The table below lists the density of states near the Fermi level and work function of 12 films that contain aluminium. All values were calculated with PBE in CP2K. The structures used here come from an earlier relaxation with PBEsol.

```
crystal	crystal structure	film	DOS within 0.2 eV of the Fermi level (states/eV per atom)	work function (eV)
Sc3Al(111)	–	10 Å, Sc at the surface	1.53	3.8
AlCoAg(100)	I4mm	5.8 Å	1.10	4.2
AlCo2Ir(010)	Immm	4.1 Å	0.92	4.8
Ti4Al2CN(10-10)	P-3m1	10.4 Å	0.71	3.5
AlRu2Mo(110)	Heusler	8.6 Å	0.67	4.7
Hf4Al2CN(11-20)	P-3m1	4.8 Å	0.65	3.6
AlNi(110)	CsCl type	12.1 Å	0.44	4.7
Al2CuIr(110)	–	8 Å, Al at the surface	0.42	4.9
ZnAlPd(110)	half-Heusler	8.3 Å	0.38	4.1
ZnAl4Ag2Pd(010)	Amm2	7.4 Å	0.32	4.1
Al3NiCu2(10-10)	P-3m1	14.3 Å	0.26	4.5
TiAlBi2O6(11-20)	R-3	8.3 Å	0.16	4.2
```

At 4.9 eV, the work function of Al2CuIr(110) is the largest in the table. At the other end stands Ti4Al2CN(10-10), with 3.5 eV. The density of states near the Fermi level does not follow the work function in any evident way.